For 9 crystals of space group P1, the mean nearest-neighbour distance, band gap and formation energy were calculated with r2SCAN, using the unnamed plane-wave code. The results are given in the following table.

| crystal | mean nearest-neighbour distance (Å) | band gap (eV) | formation energy (eV/atom) |
|---|---|---|---|
| Co6PtRh4Ir | 2.5289 | 0.00 | −0.0158 |
| AlGa2In3As6 | 2.4985 | 0.66 | −0.4399 |
| InCuSeS | 2.3763 | 0.00 | −0.5728 |
| Co2Ni2SiGe3 | 2.3026 | 0.00 | −0.2468 |
| Zr3WO8 | 2.0533 | 0.00 | −3.1829 |
| Al2GaInN4 | 1.9293 | 2.11 | −0.9464 |
| TaNbO5 | 1.9231 | 3.14 | −2.9295 |
| Al2Ga2SiGeO10 | 1.7475 | 4.25 | −2.5804 |
| TiVP4O14 | 1.5616 | 0.70 | −2.5544 |

A mean band gap of 2.34 eV was found for the 3 crystals that contain gallium, and one of 0.64 eV for the rest. A tendency was apparent for the band gap to be smaller in crystals whose mean nearest-neighbour distance was larger. An exception to this tendency was AlGa2In3As6: its mean nearest-neighbour distance was larger than that of Zr3WO8 (2.4985 Å against 2.0533 Å), yet its band gap was larger (0.66 eV against 0.00 eV).